**The density of states near the Fermi level and maximum shift of a host atom of point defects in crystals that contain tellurium**

In this table you will find 9 point defects in crystals that contain tellurium. I computed their density of states near the Fermi level and maximum shift of a host atom with PBE+D3(BJ), running GPAW 26.7.0.

| crystal | crystal structure | defect | DOS within 0.4 eV of the Fermi level (states/eV per atom) | max. shift of a host atom (Å) |
|---|---|---|---|---|
| SnTeS | P3m1 | H interstitial, cell of 25 atoms | 0.43 | 0.17 |
| HfTe2 | CdI2 type | Hf interstitial, +1.2% biaxial strain in the (0001) plane, cell of 28 atoms | 0.36 | 0.13 |
| TiTeS | P3m1 | Te-on-S antisite, cell of 27 atoms | 0.45 | 0.10 |
| HfTeS | P-6m2 | Te vacancy, cell of 23 atoms | 0.56 | 0.47 |
| Hf3TeSe5 | P3m1 | Se interstitial, cell of 37 atoms | 0.24 | 2.31 |
| HfTiTe4 | P-3m1 | H interstitial, cell of 25 atoms | 0.41 | 0.25 |
| NbTeSe | P3m1 | Nb interstitial, cell of 37 atoms | 0.56 | 0.18 |
| W3MoTe8 | Pm | Te vacancy (site 8 of 8), cell of 23 atoms | 0.36 | 0.29 |
| GaTe | P6_3/mmc | Li interstitial, cell of 33 atoms | 0.11 | 0.08 |

The maximum shift of a host atom ranges from 0.08 Å for the Li interstitial in GaTe up to 2.31 Å for the Se interstitial in Hf3TeSe5. Here maximum shift of a host atom and density of states near the Fermi level do not follow each other in any obvious way. The mean maximum shift of a host atom is 0.79 Å for the 4 crystals that contain hafnium and 0.16 Å for all others.